### On the change in volume per atom and distance to the site's neighbours of point defects in crystals that contain chlorine

The 13 point defects in crystals that contain chlorine in the following table are characterised by their change in volume per atom and distance to the site's neighbours, each value being the result of a calculation with r2SCAN in VASP 6.6.1.

```
crystal      crystal structure                      defect  change in volume (%)  mean distance to neighbours (Å)
PbCl2                     Pnma                    12.5% Sb                 2.992                            3.141
InCl                      Cmcm   S-doped, cell of 24 atoms                −5.278                            2.820
Rb2PtCl4                P4/mmm  Pd-doped, cell of 28 atoms                 0.140                            2.321
Y2PCl3                  P4/mmm   S-doped, cell of 24 atoms                −0.725                            2.815
SrClF                   P4/nmm  Br-doped, cell of 24 atoms                 1.391                            3.322
BaClF                   P4/nmm   S-doped, cell of 24 atoms                 0.606                            3.290
K4Na4AsPCl2                 Pm  Se-doped, cell of 24 atoms                −0.625                            3.245
LaTeCl                  P4/nmm                      25% Ba                 3.744                            3.307
LaB2ClO4                   P-1  Ge-doped, cell of 32 atoms                 3.354                            1.816
AgCl                 rock salt                    6.25% Mg                 1.171                            2.532
Mg4AsBr3Cl2              P-62m                    12.5% Cu                −0.810                            2.592
KCl                  rock salt                     12.5% O                −3.744                            2.990
LaBr2Cl                     Pm                      25% Ca                 0.523                            3.081
```

As far as this set of crystals is concerned, the distance to the site's neighbours gives no clear indication of the change in volume per atom. Although the distance to the site's neighbours of S-doped InCl (2.820 Å) is close to that of S-doped Y2PCl3 (2.815 Å), the two are clearly apart in change in volume per atom, with −5.278 % against −0.725 %.